### Table of formation energy and density of states near the Fermi level for crystals that contain cobalt

This table holds calculated formation energy and density of states near the Fermi level for 12 crystals that contain cobalt. I ran the calculations in Quantum ESPRESSO 7.5 at the PBE level. The column with the mean atomic mass is taken from the formula, not from the calculations.

```
crystal              mean atomic mass (u)  formation energy (eV/atom)  DOS within 0.2 eV of the Fermi level (states/eV per atom)
CoCu2 (I4/mmm)                       62.0                      0.1286                                                      0.824
AlInCoCu (P4mm)                      66.1                     −0.1169                                                      0.346
Co3PdSi3Ge (R3)                      55.0                     −0.3709                                                      0.443
Fe4CoNi2Pt (P4mm)                    74.3                     −0.0144                                                      1.113
Al5Co2 (C2/m)                        36.1                     −0.2774                                                      0.379
MnCoTe2S2 (Pm)                       72.2                     −0.2276                                                      0.697
CoNi2Cu2 (R3m)                       60.7                      0.0350                                                      0.963
CoSbS (Pmn2_1)                       70.9                     −0.3362                                                      0.170
Co2NiAg (P4/mmm)                     71.1                      0.3409                                                      1.432
Al3CoAg (R3m)                        49.5                      0.0467                                                      0.688
Hf3Co3Si2Ge (P-62m)                  93.5                     −0.7268                                                      0.641
Al3Co2Cu (C2/m)                      43.7                     −0.1932                                                      0.598
```

- In this table the highest density of states near the Fermi level belongs to Co2NiAg, with 1.432 states/eV per atom, and the lowest density of states near the Fermi level to CoSbS, with 0.170 states/eV per atom.
- Where the formation energy is higher, the density of states near the Fermi level tends to be higher too.
- The tendency does not hold for AlInCoCu and Hf3Co3Si2Ge. The formation energy of AlInCoCu is higher (−0.1169 eV/atom against −0.7268 eV/atom), but its density of states near the Fermi level (0.346 states/eV per atom) is lower than that of Hf3Co3Si2Ge (0.641 states/eV per atom).